In the table, 15 crystals of space group P-3m1 are listed together with their minimum optical phonon frequency and formation energy, obtained from PBEsol calculations performed in the unnamed plane-wave code.

| crystal | min. optical phonon at Γ (cm⁻¹) | formation energy (eV/atom) |
|---|---|---|
| W2Mo | 158.94 | -0.004 |
| CuAu2Sn3 | 34.24 | -0.177 |
| Ti2Nb4C3 | -63.21 | -0.580 |
| Y2Se3 | 76.45 | -1.776 |
| NbAl5 | 24.90 | -0.028 |
| In3Ir2 | 91.00 | -0.111 |
| HgPb2SeS2 | 46.54 | -0.370 |
| ZnIn2Ni | 100.87 | -0.065 |
| PdPtTe4 | 41.33 | -0.386 |
| Cu2Sn3 | 63.21 | 0.065 |
| VWN2 | 209.76 | -0.859 |
| LaYAl2O6 | 100.72 | -3.203 |
| Y2S3 | 91.04 | -2.058 |
| SrSi2Sn2 | 86.20 | -0.161 |
| WMo3N4 | 94.25 | -0.530 |

Of the crystals listed, Cu2Sn3 has the highest formation energy, 0.065 eV/atom, and LaYAl2O6 has the lowest formation energy, -3.203 eV/atom. The formation energies and minimum optical phonon frequencies in the table show no consistent connection. For the subset of 3 crystals that contain yttrium, the average formation energy amounts to -2.346 eV/atom, whereas the other crystals average -0.267 eV/atom. Negative frequencies in the table below stand for imaginary phonon modes. A structure with such modes is not stable in the form in which it was computed.